Point defects in crystals that contain aluminium: density of states near the Fermi level and defect formation energy

Let us work through a set of 10 point defects in crystals that contain aluminium. Their density of states near the Fermi level and defect formation energy were calculated with VASP 6.6.1 at the r2SCAN level and are listed below.

```
crystal   crystal structure                                                        defect  DOS within 0.4 eV of the Fermi level (states/eV per atom)  defect formation energy (eV)
AlCu                 P4/mmm                                  Cu vacancy, cell of 31 atoms                                                        0.3                        -0.142
ScAl3            Cu3Au type                           Sc-on-Al antisite, cell of 32 atoms                                                        0.4                         0.119
Al3Fe2               I4/mmm                                  Fe vacancy, cell of 24 atoms                                                        0.5                         0.613
Al10WMo                P312              W-on-Al antisite (site 2 of 5), cell of 36 atoms                                                        0.3                         0.958
Al3Fe5                Im-3m                   Fe vacancy (next to 8 Fe), cell of 31 atoms                                                        0.8                         1.487
ThAl8Fe4             I4/mmm                   Al vacancy (10-fold site), cell of 25 atoms                                                        0.5                         2.366
Al5Mo                  R-3c  Mo-on-Al antisite (next to 10 Al and 2 Mo), cell of 48 atoms                                                        0.3                         2.399
ZrAl2Ga              I4/mmm                           Al-on-Zr antisite, cell of 36 atoms                                                        0.3                         3.150
Nb3AlC2            P6_3/mmc                    Nb vacancy (3-fold site), cell of 47 atoms                                                        0.3                         3.852
La2Al2I            P6_3/mmc                                   I vacancy, cell of 29 atoms                                                        0.5                         4.199
```

The defect formation energy ranges from -0.142 eV for the Cu vacancy in AlCu up to 4.199 eV for the I vacancy in La2Al2I. If we sort the crystals by defect formation energy, the density of states near the Fermi level values come out in no recognisable order.

We treat the defects as neutral and take the energies for atoms exchanged with the pure elements.